**Outward shift of the neighbours and maximum shift of a host atom in point defects in crystals that contain magnesium, computed values**

For 8 point defects in crystals that contain magnesium, outward shift of the neighbours and maximum shift of a host atom were computed using PET-OMAD-S in UPET 0.3.1, and the results are collected below.

| crystal | crystal structure | defect | mean outward shift of neighbours (Å) | max. shift of a host atom (Å) |
|---|---|---|---|---|
| MgZn3Se2S2 | P3m1 | S vacancy (next to 3 Mg and 1 Zn), cell of 31 atoms | -0.3 | 0.6 |
| Mg6CuSb | Amm2 | Cu-on-Sb antisite, cell of 32 atoms | -0.2 | 0.3 |
| K2Mg3Ga3 | R3m | Mg vacancy (next to 4 Ga and 4 K), cell of 31 atoms | -0.1 | 0.7 |
| MgPbTeSe | R3m | Te vacancy, cell of 27 atoms | -0.1 | 0.4 |
| Mg3Sn | P6_3/mmc | Sn vacancy, cell of 23 atoms | 0.0 | 0.0 |
| CaMgSi2Ge2 | R3m | Ge-on-Si antisite (site 1 of 2), cell of 24 atoms | 0.0 | 0.1 |
| MgCdAg2 | Heusler | Cd-on-Ag antisite, cell of 32 atoms | 0.0 | 0.1 |
| MgZn2CdS4 | Pm | Mg-on-Zn antisite (site 1 of 2), cell of 32 atoms | 0.1 | 0.1 |

Sorting by outward shift of the neighbours puts the crystals roughly, but not strictly, in order of falling maximum shift of a host atom. Not every pair fits. The Mg-on-Zn antisite in MgZn2CdS4 has 0.1 Å for the outward shift of the neighbours and the Sn vacancy in Mg3Sn has 0.0 Å, but the maximum shift of a host atom of the Mg-on-Zn antisite in MgZn2CdS4 (0.1 Å) is larger than that of the Sn vacancy in Mg3Sn (0.0 Å). The outward shift of the neighbours ranges from -0.3 Å for the S vacancy in MgZn3Se2S2 to 0.1 Å for the Mg-on-Zn antisite in MgZn2CdS4.